Using GPAW 26.7.0 and HSE06@PBE, we obtained the minimum direct gap, ionisation energy and electron affinity of 9 films that contain oxygen, listed in the table that follows. All structures were taken from an earlier relaxation with PBE.

| crystal | crystal structure | film | minimum direct gap (eV) | ionisation energy (eV) | electron affinity (eV) |
|---|---|---|---|---|---|
| LaLuO3(11-20) | P3m1 | 5.6 Å | 4.4 | 5.4 | 1.29 |
| Y2O3(11-20) | P-3m1 | 3.7 Å | 4.5 | 5.8 | 1.58 |
| ZrHfO4(100) | I-4m2 | 8.0 Å | 6.2 | 8.0 | 2.10 |
| ZrSiO4(100) | I-4m2 | 7.5 Å | 5.3 | 7.1 | 2.25 |
| HfO2(100) | Pca2_1 | 7.9 Å | 5.9 | 8.3 | 2.45 |
| MgSiO3(100) | C2/m | 12.6 Å | 6.5 | 9.1 | 2.78 |
| LiNbO3(10-11) | R-3 | 8.7 Å | 5.6 | 8.5 | 2.99 |
| InGaZnO4(11-20) | R3m | 6.7 Å | 3.2 | 7.7 | 4.61 |
| SnSiO4(110) | I4_1/amd | 4.6 Å | 3.2 | 9.2 | 5.93 |

As a rule, though not a strict one, the ionisation energy increases along with the electron affinity. One departure concerns InGaZnO4(11-20) and HfO2(100). With 4.61 eV, InGaZnO4(11-20) has a larger electron affinity than HfO2(100) with 2.45 eV, but its ionisation energy is lower: 7.7 eV compared with 8.3 eV.

Of the crystals listed, 3 contain silicon. Their ionisation energy averages 8.5 eV, against 7.3 eV for the remaining ones. Of all the entries, SnSiO4(110) reaches the highest ionisation energy (9.2 eV), while LaLuO3(11-20) has the lowest ionisation energy (5.4 eV).